# Minimum direct gaps across a set of crystals of space group Pm

Using LDA in CP2K, minimum direct gaps were calculated for 11 crystals of space group Pm, and the table gives the results. All structures come from an earlier relaxation with PBE+D3(BJ), a different method. The column of mean atomic mass follows from the formula alone.

| crystal | mean atomic mass (u) | minimum direct gap (eV) |
|---|---|---|
| Al3B5N8 | 15.44 | 2.81 |
| MgSn5O6 | 59.49 | 1.87 |
| MgSnO2 | 43.75 | 1.70 |
| Mo4TeSe4S3 | 76.96 | 1.09 |
| Mo4Te2Se5S | 88.83 | 1.00 |
| ZnSnO2 | 54.02 | 0.73 |
| Bi4Te3Se3 | 145.56 | 0.55 |
| InBi2SbTe4S2 | 122.91 | 0.49 |
| VInP2Br2 | 64.59 | 0.46 |
| GaInSe2 | 85.62 | 0.23 |
| Bi2Sb2Te5Se | 137.85 | 0.15 |

Crystals with a higher mean atomic mass mostly have a smaller minimum direct gap, though not without exceptions. Against the trend, the minimum direct gap of Mo4Te2Se5S (1.00 eV) is larger than that of VInP2Br2 (0.46 eV), even though the mean atomic mass of Mo4Te2Se5S is higher, 88.83 u against 64.59 u.

The same kind of exception occurs for Bi4Te3Se3 against GaInSe2. With 145.56 u, Bi4Te3Se3 has the higher mean atomic mass of the two (85.62 u for GaInSe2), while its minimum direct gap of 0.55 eV is larger than the 0.23 eV of GaInSe2. A mean minimum direct gap of 0.39 eV belongs to the 3 crystals that contain indium. For the remaining crystals it is 1.24 eV. Of the crystals in the table, Al3B5N8 has the largest minimum direct gap, 2.81 eV, and Bi2Sb2Te5Se the smallest minimum direct gap, 0.15 eV.